For this exercise we calculated the elastic constant C11 and degree of spin polarisation near the Fermi level of 11 crystals that contain manganese with PBEsol, using the unnamed plane-wave code, and collected the results in the table.

| crystal | structure | C11 (GPa) | degree of spin polarisation (%) |
|---|---|---|---|
| Mn4N | Pm-3m | 493.6 | 59 |
| Mn3Ge | Pm-3n | 376.1 | 42 |
| Mn2ZnNi | P4/mmm | 284.4 | 45 |
| MnGaCo2 | Heusler | 277.4 | 76 |
| Mn3Si | P6_3/mmc | 271.1 | 44 |
| ZrMn2 | cubic Laves | 269.3 | 36 |
| MnCo2 | cubic Laves | 244.7 | 55 |
| MnAl3 | Cu3Au type | 190.2 | 39 |
| Mn3CdGe2 | P6/mmm | 171.6 | 37 |
| YMnAl | P4/nmm | 136.4 | 39 |
| Ba2TiMnSe6 | P-3m1 | 72.6 | 7 |

In most cases, the crystal with the higher elastic constant C11 also has the higher degree of spin polarisation near the Fermi level. A counterexample is found in Mn3Ge and MnCo2: 376.1 GPa against 244.7 GPa in elastic constant C11, so Mn3Ge has the higher elastic constant C11, but 42 % against 55 % in degree of spin polarisation near the Fermi level, so its degree of spin polarisation near the Fermi level is lower. The elastic constant C11 is highest for Mn4N, at 493.6 GPa, and lowest for Ba2TiMnSe6, at 72.6 GPa.